### Band gaps of crystals that contain zinc

The table below lists the band gaps of 9 crystals that contain zinc, as calculated with PBEsol in GPAW 26.7.0. Relaxation of the crystal structures had been carried out with PBE in advance. The values of the mean atomic mass follow directly from the chemical formula and are not calculated results.

| crystal | structure | mean atomic mass (u) | band gap (eV) |
|---|---|---|---|
| Mg3ZnO4 | R-3m | 25.3 | 3.061 |
| ZnAl2S4 | spinel | 35.4 | 2.379 |
| ZnAlInO4 | R3m | 38.7 | 1.669 |
| ZnAg2SiSe4 | I-4 | 78.1 | 0.658 |
| ZnO | P4_2/mnm | 40.7 | 0.641 |
| Zn3HgTe4 | P3m1 | 113.4 | 0.219 |
| Zn3Cd3P4 | P-42m | 65.7 | 0.000 |
| Li3Zn3Cu2 | P4mm | 43.0 | 0.000 |
| Mn2ZnPd | P4/mmm | 70.4 | 0.000 |

- A larger band gap tends to go with a lower mean atomic mass in this table.
- This does not hold for ZnAg2SiSe4 and Li3Zn3Cu2. The band gap of ZnAg2SiSe4 is larger (0.658 eV against 0.000 eV), but its mean atomic mass is higher (78.1 u against 43.0 u).
- Averaged over the 3 crystals that contain oxygen, the band gap is 1.790 eV, and averaged over the others, 0.543 eV.